The table lists the minimum direct gap, maximum zone-centre phonon frequency without LO shift and minimum optical phonon frequency of 13 crystals that contain sulfur, calculated with PBEsol in Quantum ESPRESSO.

| crystal | structure | minimum direct gap (eV) | max. phonon at Γ, no LO shift (cm⁻¹) | min. optical phonon at Γ (cm⁻¹) |
|---|---|---|---|---|
| InAuS2 | R-3m | 0.99 | 420.41 | 63.2 |
| MgHgS2 | P3m1 | 0.70 | 328.06 | 44.3 |
| Y2Ti2S2O5 | I4/mmm | 0.71 | 859.11 | 73.5 |
| MgCdTeS | P3m1 | 0.56 | 342.93 | 37.9 |
| Ba2SO | R-3m | 1.99 | 291.51 | 66.3 |
| LaYS3 | P3m1 | 2.04 | 287.85 | 84.1 |
| BaS2 | Immm | 1.23 | 469.49 | 95.9 |
| Zn4SeS3 | P-43m | 1.79 | 311.63 | 80.7 |
| Zn2HgSeS2 | Imm2 | 0.51 | 312.76 | 36.4 |
| LiAlS2 | R3m | 1.55 | 564.51 | 81.9 |
| AlGaS3 | R32 | 1.65 | 397.37 | 99.9 |
| Mg2TeS | P3m1 | 1.45 | 343.08 | 59.8 |
| BeHgS2 | R3m | 0.78 | 590.93 | 54.3 |

A larger minimum direct gap generally goes with a higher minimum optical phonon frequency. Compare Ba2SO and BaS2. The minimum direct gap is larger for Ba2SO (1.99 eV) than for BaS2 (1.23 eV), while the minimum optical phonon frequency is lower for Ba2SO (66.3 cm⁻¹) than for BaS2 (95.9 cm⁻¹). The 3 crystals that contain mercury have a mean minimum direct gap of 0.66 eV, against 1.40 eV for the others.